**Table of calculated bulk modulus, maximum zone-centre phonon frequency without LO shift and volume per atom: crystals of three elements**

Below are 8 crystals of three elements, each with its bulk modulus, maximum zone-centre phonon frequency without LO shift and volume per atom as calculated with PBE in the unnamed plane-wave code.

| crystal | structure | bulk modulus (GPa) | max. phonon at Γ, no LO shift (cm⁻¹) | volume per atom (Å³) |
|---|---|---|---|---|
| NiAuSn8 | C222 | 54 | 161 | 24.89 |
| GaIn5As6 | Cm | 50 | 222 | 28.56 |
| Mn7FeNi8 | Fmmm | 151 | 277 | 12.34 |
| TaNb5N6 | P-62m | 317 | 593 | 10.94 |
| TaNbC2 | P4/mmm | 313 | 599 | 11.24 |
| Sc4AlN5 | I4/mmm | 201 | 743 | 10.98 |
| ScAlO3 | cubic perovskite | 201 | 837 | 9.68 |
| LaHS | P4/nmm | 73 | 968 | 18.19 |

Ranking the crystals by volume per atom and by bulk modulus gives broadly opposite orders, with a larger volume per atom usually meaning a lower bulk modulus. Counter to this tendency, the bulk modulus of TaNbC2 (313 GPa) is higher than that of ScAlO3 (201 GPa), even though the volume per atom of TaNbC2 is larger (11.24 Å³ vs 9.68 Å³).